# Calculated density of states near the Fermi level, outward shift of the neighbours and maximum shift of a host atom for point defects in crystals that contain tungsten

We calculated the density of states near the Fermi level, outward shift of the neighbours and maximum shift of a host atom of 12 point defects in crystals that contain tungsten with PBEsol, using VASP, and collect the values below.

```
crystal	crystal structure	defect	DOS within 0.4 eV of the Fermi level (states/eV per atom)	mean outward shift of neighbours (Å)	max. shift of a host atom (Å)
ZrHf2W3N6	P-6	W vacancy (6-fold site), cell of 35 atoms	0.176	0.132	0.15
ReW2O9	Cmmm	O vacancy (site 1 of 4), cell of 23 atoms	0.258	0.234	0.25
TaWN2	Pmm2	Ta vacancy, cell of 31 atoms	0.271	0.063	0.10
WSiGe	Cmmm	Ge vacancy, cell of 35 atoms	0.287	-0.063	0.25
WMoSi4	Cmmm	Si vacancy (next to 3 Mo, 5 Si and 2 W), cell of 35 atoms	0.304	-0.027	0.16
TaWMo2C4	P3m1	C vacancy (next to 6 Mo), cell of 31 atoms	0.368	0.021	0.04
ZrAl6W	C2/m	Zr-on-Al antisite (next to 8 Al, 3 W and 1 Zr), +1% biaxial strain in the (001) plane, cell of 24 atoms	0.372	0.041	0.20
TaWMoN3	Pmn2_1	N vacancy (next to 2 Mo, 3 Ta and 1 W), cell of 23 atoms	0.398	-0.011	0.09
Ti2Al12WMo	I4/mmm	Al-on-Ti antisite, cell of 32 atoms	0.417	0.028	0.04
TiWO4	P-42_1m	Ti-on-W antisite, cell of 24 atoms	0.431	0.014	0.12
TaWMo4P6	Pmm2	P vacancy (site 3 of 4), cell of 23 atoms	0.522	0.000	0.08
TiW	CsCl type	Ti-on-W antisite, cell of 32 atoms	1.453	0.034	0.03
```

The density of states near the Fermi level barely separates the C vacancy in TaWMo2C4 (0.368 states/eV per atom) from the Zr-on-Al antisite in ZrAl6W (0.372 states/eV per atom), while the maximum shift of a host atom does: 0.04 Å against 0.20 Å. In most pairs of crystals, the one with the higher density of states near the Fermi level has the smaller maximum shift of a host atom. An exception appears between the Zr-on-Al antisite in ZrAl6W (density of states near the Fermi level 0.372 states/eV per atom, maximum shift of a host atom 0.20 Å) and the Ta vacancy in TaWN2 (density of states near the Fermi level 0.271 states/eV per atom, maximum shift of a host atom 0.10 Å). The density of states near the Fermi level is higher for the Zr-on-Al antisite in ZrAl6W, but its maximum shift of a host atom is larger. Crystals that contain titanium (3 in the table) reach a mean maximum shift of a host atom of 0.06 Å, compared with 0.15 Å for the rest.